Listed below are 9 point defects in crystals that contain zinc together with their maximum atomic spin moment and gap between filled and empty levels, as calculated in VASP at the r2SCAN level.

| crystal | crystal structure | defect | max. spin moment of an atom (μB) | gap between filled and empty levels (eV) |
|---|---|---|---|---|
| Cu2ZnSnSe4 | I-4 | 12.5% Cr | 3.1 | 0.12 |
| ZnO | P6_3mc | 6.25% Cu | 0.6 | 0.00 |
| KZnF3 | cubic perovskite | Zn vacancy, cell of 34 atoms | 0.1 | 0.00 |
| Zn2CdO3 | Cm | 12.5% Mn | 4.4 | 0.00 |
| Rb2ZnNiCl6 | P-3m1 | Cs-doped, cell of 30 atoms | 1.6 | 2.49 |
| ZnN6 | C2 | Zn vacancy, cell of 27 atoms | 0.2 | 0.37 |
| Zn2CuAs2O8 | P-1 | 6.25% N | 0.7 | 1.16 |
| ZnSiO3 | R3m | 8.33% N | 0.6 | 1.20 |
| MgZnO2 | C2/m | Zn vacancy (site 1 of 2), cell of 23 atoms | 0.2 | 0.00 |

Knowing the gap between filled and empty levels of a crystal here tells us little about its maximum atomic spin moment.